For 6 point defects in crystals that contain gallium, we worked out the maximum gap near the Fermi level and maximum atomic spin moment. The method was PBEsol, and the program was VASP 6.6.1. The table shows the values. The structures used here come from an earlier relaxation with r2SCAN.

```
crystal     crystal structure                                      defect  max. gap near the Fermi level (eV)  max. spin moment of an atom (μB)
Ga3AsP2                  P3m1  Ga vacancy (next to 4 P), cell of 23 atoms                               0.835                             0.122
GaF3                     R-3c                  Cd-doped, cell of 32 atoms                               4.582                             0.174
AlGaB4N6                   Cm                  Pb-doped, cell of 72 atoms                               1.864                             0.214
Sc2AlGaO6                  R3                Al vacancy, cell of 39 atoms                               4.273                             0.397
Al2Ga3InN6                 Cm  Ga vacancy (site 3 of 3), cell of 35 atoms                               1.323                             0.429
MgGa2O4                  Imma  Ga vacancy (4-fold site), cell of 27 atoms                               1.977                             0.567
```

In the table, the maximum gap near the Fermi level ranges from 0.835 eV for the Ga vacancy in Ga3AsP2 to 4.582 eV for Cd-doped GaF3. So Cd-doped GaF3 has the largest maximum gap near the Fermi level and the Ga vacancy in Ga3AsP2 the smallest maximum gap near the Fermi level. For these crystals, the maximum gap near the Fermi level does not follow the maximum atomic spin moment in any clear way.